Density and volume per atom computed for crystals of two elements

For 8 crystals of two elements, the table gives the density and volume per atom as calculated in the unnamed plane-wave code at the PBEsol+SOC level. No calculation is needed for the mean atomic mass, since the formula determines it.

| crystal | density (g/cm³) | volume per atom (Å³) | mean atomic mass (u) |
|---|---|---|---|
| MgTe (wurtzite) | 3.78 | 33.4 | 76.0 |
| K2Ir (antifluorite) | 4.12 | 36.3 | 90.1 |
| BeSe (zinc blende) | 4.33 | 16.9 | 44.0 |
| CdS (wurtzite) | 4.86 | 24.7 | 72.2 |
| CuI (zinc blende) | 6.04 | 26.2 | 95.2 |
| PtS2 (CdI2 type) | 8.17 | 17.6 | 86.4 |
| NiPt (P4/mmm) | 16.45 | 12.8 | 126.9 |
| RuOs (WC type) | 17.73 | 13.6 | 145.6 |

Compared pair by pair, the crystal whose density is higher usually has the smaller volume per atom. CuI and BeSe run counter to this tendency. The density of CuI (6.04 g/cm³) exceeds that of BeSe (4.33 g/cm³), whereas the volume per atom of CuI (26.2 Å³) is larger than that of BeSe (16.9 Å³). The higher density of CuI compared with BeSe comes from its heavier atoms. The mean atomic mass is 95.2 u for CuI and 44.0 u for BeSe, and this outweighs the larger volume per atom of CuI. The volume per atom is largest for K2Ir, at 36.3 Å³, and smallest for NiPt, at 12.8 Å³.